### Computed change in volume per atom, maximum gap near the Fermi level and distance to the site's neighbours, iron-doped crystals that contain silicon

This table gives calculated change in volume per atom, maximum gap near the Fermi level and distance to the site's neighbours of 7 iron-doped crystals that contain silicon. The calculations were done with r2SCAN in VASP.

| crystal | crystal structure | defect | change in volume (%) | max. gap near the Fermi level (eV) | mean distance to neighbours (Å) |
|---|---|---|---|---|---|
| ScNbSi2O8 | I-4m2 | Fe-doped, cell of 36 atoms | 1.71 | 1.1 | 1.749 |
| SiO2 | P3_221 | Fe-doped, cell of 27 atoms | 2.46 | 2.7 | 1.765 |
| KAlSiO4 | P6_3 | Fe-doped, cell of 42 atoms | 1.46 | 2.0 | 1.783 |
| Si3GeO8 | Immm | Fe-doped, cell of 36 atoms | 1.08 | 1.2 | 1.857 |
| SiC | P6_3mc | Fe-doped, cell of 32 atoms | 0.23 | 0.8 | 1.905 |
| Si5SnC6 | P31m | Fe-doped, cell of 36 atoms | 0.80 | 0.8 | 2.010 |
| Si | diamond | Fe-doped, cell of 32 atoms | -0.95 | 0.7 | 2.256 |

At 2.46 %, the change in volume per atom of Fe-doped SiO2 is the largest in the table. At -0.95 %, that of Fe-doped Si is the smallest. A larger distance to the site's neighbours tends to come with a smaller change in volume per atom. The trend does not always hold. Fe-doped SiO2 has a larger distance to the site's neighbours than Fe-doped ScNbSi2O8 (1.765 Å against 1.749 Å), yet its change in volume per atom is larger: 2.46 % compared with 1.71 %. Splitting the table by whether the crystals contain oxygen gives a mean change in volume per atom of 1.68 % for those 4 and 0.03 % for the others.